Table of Fermi velocity and density of states near the Fermi level for crystals of space group Pmmm

We calculate the Fermi velocity and density of states near the Fermi level of 9 crystals of space group Pmmm with LAK, using VASP, and collect the results below. The crystal structures come from an earlier relaxation with PBE. Unlike the other columns, the mean atomic mass follows from the formula rather than from the calculations.

| crystal | mean Fermi velocity (×10⁵ m/s) | DOS within 0.2 eV of the Fermi level (states/eV per atom) | mean atomic mass (u) |
|---|---|---|---|
| TiAlCoCu | 3.350 | 0.7 | 49 |
| ZrTiSi2 | 4.907 | 0.5 | 49 |
| TiAlCoIr | 4.804 | 0.4 | 82 |
| NbW2Mo | 7.919 | 0.4 | 139 |
| CuPt3 | 2.854 | 1.3 | 162 |
| TiAlCoPt | 4.325 | 0.4 | 82 |
| Ti2AlGa | 3.862 | 0.7 | 48 |
| CoNi2Pt | 3.587 | 0.8 | 93 |
| CaCuTeO | 4.741 | 0.3 | 62 |

The density of states near the Fermi level ranges from 0.3 states/eV per atom for CaCuTeO up to 1.3 states/eV per atom for CuPt3. The density of states near the Fermi level and the Fermi velocity mostly move in opposite directions across the table.

ZrTiSi2 and TiAlCoPt go the other way. ZrTiSi2 has the higher density of states near the Fermi level, 0.5 states/eV per atom against 0.4 states/eV per atom, and still its Fermi velocity is higher, 4.907 ×10⁵ m/s against 4.325 ×10⁵ m/s. For the 3 crystals that contain platinum, the density of states near the Fermi level averages 0.8 states/eV per atom. The rest average 0.5 states/eV per atom.